Listed here are 9 crystals of space group P4mm that contain silver with their density of states near the Fermi level, lattice parameter c, density and mean nearest-neighbour distance, each obtained from an LDA calculation in VASP. These calculations leave open whether all the crystals can be made, and some are known only on paper.

| crystal | DOS within 0.2 eV of the Fermi level (states/eV per atom) | c (Å) | density (g/cm³) | mean nearest-neighbour distance (Å) |
|---|---|---|---|---|
| Hf3Ag3Sn2 | 0.327 | 7.8632 | 12.0 | 2.875 |
| Al2CuAg | 0.364 | 7.5314 | 6.5 | 2.636 |
| BaHfAg2Sb4 | 0.377 | 10.8140 | 8.6 | 2.940 |
| BaNbAg2Sb4 | 0.382 | 10.6650 | 8.0 | 2.903 |
| Zr3Ag3Sn2 | 0.421 | 7.8887 | 9.0 | 2.887 |
| BaTiAg2Sb4 | 0.533 | 10.6668 | 7.6 | 2.915 |
| Ta3Ag3Sn2 | 0.543 | 8.6078 | 13.0 | 2.864 |
| BaScAg2Sb4 | 0.546 | 10.6166 | 7.4 | 2.958 |
| Fe2Co3Ag3 | 0.790 | 7.1665 | 10.1 | 2.468 |

No clear connection between density of states near the Fermi level and density appears in these results.